Crystals that contain nitrogen: Young's modulus and minimum optical phonon frequency

The following table collects calculated Young's modulus and minimum optical phonon frequency for 11 crystals that contain nitrogen. We obtain them with r2SCAN in the unnamed plane-wave code.

| crystal | structure | Young's modulus (GPa) | min. optical phonon at Γ (cm⁻¹) |
|---|---|---|---|
| InAlN2 | P3m1 | 200.78 | 151.15 |
| TaVN2 | Imm2 | 615.99 | 282.89 |
| ScN | P6_3/mmc | 196.75 | 261.57 |
| WN | wurtzite | 190.97 | 88.91 |
| La3YN | Pm-3m | 72.50 | 79.44 |
| Nb4Si2CN | P-3m1 | 263.14 | 114.99 |
| Zr2TaC2N | P3m1 | 438.02 | 97.41 |
| InAlN2 | P4/mmm | 354.69 | −146.03 |
| ZrHfNb2N4 | P-6m2 | 425.02 | 85.11 |
| Al2PN | R3m | 169.31 | 161.45 |
| TiV2MoN4 | P3m1 | 549.59 | 154.64 |

Knowing the minimum optical phonon frequency of a crystal in this table tells us little about its Young's modulus. Of all entries, TaVN2 has the highest minimum optical phonon frequency, at 282.89 cm⁻¹, and InAlN2 (P4/mmm) the lowest minimum optical phonon frequency, at −146.03 cm⁻¹. We write imaginary phonon frequencies as negative values in the table. When one appears, the structure is not stable in the form shown.